A table of gap between filled and empty levels and maximum atomic spin moment for point defects in crystals that contain fluorine

The table below lists the gap between filled and empty levels and maximum atomic spin moment of 6 point defects in crystals that contain fluorine. All values were calculated with LDA using GPAW 26.7.0. The crystal structures were relaxed beforehand with PBEsol, a different method from the one used for these values.

```
crystal  crystal structure                                                                defect  gap between filled and empty levels (eV)  max. spin moment of an atom (μB)
MgF2                rutile                                             S-doped, cell of 24 atoms                                       0.5                             0.456
NaF              rock salt                                      H interstitial, cell of 33 atoms                                       1.8                             0.229
KLuF4                 R-3m                                    K-on-Lu antisite, cell of 24 atoms                                       0.0                             0.222
CaHF          half-Heusler                                             Y-doped, cell of 24 atoms                                       0.0                             0.219
InF3                  R-3c  Mg-doped, −1.5% biaxial strain in the (0001) plane, cell of 32 atoms                                       0.0                             0.107
LiF              rock salt                                           F vacancy, cell of 53 atoms                                       1.0                             0.029
```

Knowing the maximum atomic spin moment of a crystal here tells us little about its gap between filled and empty levels.